For 6 films with (10-11) faces we calculated the ionisation energy, band gap and electron affinity with PBEsol, using VASP 6.6.1, and collected the results in the table below. The atomic positions and cell shapes were taken from a prior relaxation with PBE.

| crystal | crystal structure | film | ionisation energy (eV) | band gap (eV) | electron affinity (eV) |
|---|---|---|---|---|---|
| Li6TeO6(10-11) | R-3 | 10.0 Å | 4.994 | 2.72 | 2.3 |
| Li3Bi(10-11) | P6_3/mmc | 11.2 Å | 3.280 | 0.58 | 2.7 |
| BaCd2As2(10-11) | P-3m1 | 10.6 Å | 3.783 | 0.53 | 3.3 |
| Al2O3(10-11) | R-3c | 6.0 Å | 8.172 | 4.69 | 3.5 |
| TiO2(10-11) | P3_121 | 3.9 Å | 7.471 | 2.59 | 4.9 |
| GeO2(10-11) | P3_221 | 10.5 Å | 7.619 | 0.92 | 6.7 |

- The electron affinity ranges from 2.3 eV for Li6TeO6(10-11) to 6.7 eV for GeO2(10-11).
- Across the table, a higher ionisation energy tends to go with a larger electron affinity.
- Li6TeO6(10-11) and Li3Bi(10-11) go against this tendency. Li6TeO6(10-11) has the higher ionisation energy of the two (4.994 eV against 3.280 eV), yet its electron affinity (2.3 eV) is smaller than that of Li3Bi(10-11) (2.7 eV).
- The ionisation energy is almost the same for TiO2(10-11) (7.471 eV) and GeO2(10-11) (7.619 eV), yet the electron affinity differs clearly, 4.9 eV against 6.7 eV.